The table lists 17 films with (11-20) faces with their mean nearest-neighbour distance and density of states near the Fermi level, calculated with r2SCAN in the unnamed code.

| crystal | crystal structure | film | mean nearest-neighbour distance (Å) | DOS within 0.2 eV of the Fermi level (states/eV per atom) |
|---|---|---|---|---|
| LaY(11-20) | R3m | 3.7 Å | 3.433 | 2.316 |
| Sb(11-20) | R-3m | 4.4 Å | 2.845 | 0.256 |
| BaHfAs2(11-20) | R-3m | 10.0 Å | 2.803 | 0.151 |
| Zn2Al21Ag5(11-20) | – | 10 Å, Zn at the surface | 2.721 | 0.438 |
| TiSe(11-20) | NiAs type | 5.0 Å | 2.493 | 0.937 |
| MoP(11-20) | WC type | 11.2 Å | 2.419 | 0.655 |
| CoNi2PtSi6Ge2(11-20) | – | 8 Å, Pt at the surface | 2.344 | 0.152 |
| NbN(11-20) | WC type | 10.2 Å | 2.166 | 0.432 |
| ZrWC2(11-20) | P-6m2 | 9.3 Å | 2.136 | 0.427 |
| Re3N(11-20) | P-6m2 | 5.6 Å | 2.135 | 0.539 |
| Zr3VW2C6(11-20) | – | 9 Å, V at the surface | 2.116 | 0.261 |
| TaNb2N3(11-20) | P-6m2 | 5.9 Å | 2.106 | 0.596 |
| ZrMoN2(11-20) | P-6m2 | 7.4 Å | 2.105 | 0.697 |
| ZrHfTiN3(11-20) | P3m1 | 6.3 Å | 2.058 | 0.486 |
| WC(11-20) | – | 9 Å, C at the surface | 1.990 | 0.429 |
| MoB2(11-20) | – | 11 Å, Mo at the surface | 1.941 | 0.472 |
| TiCrC2(11-20) | R-3m | 5.9 Å | 1.928 | 0.720 |

In this set, the density of states near the Fermi level and the mean nearest-neighbour distance appear unrelated. Similar density of states near the Fermi level, different mean nearest-neighbour distance: Sb(11-20) has 0.256 states/eV per atom and 2.845 Å, Zr3VW2C6(11-20) has 0.261 states/eV per atom and 2.116 Å. Density of states near the Fermi level: maximum for LaY(11-20) (2.316 states/eV per atom), minimum for BaHfAs2(11-20) (0.151 states/eV per atom).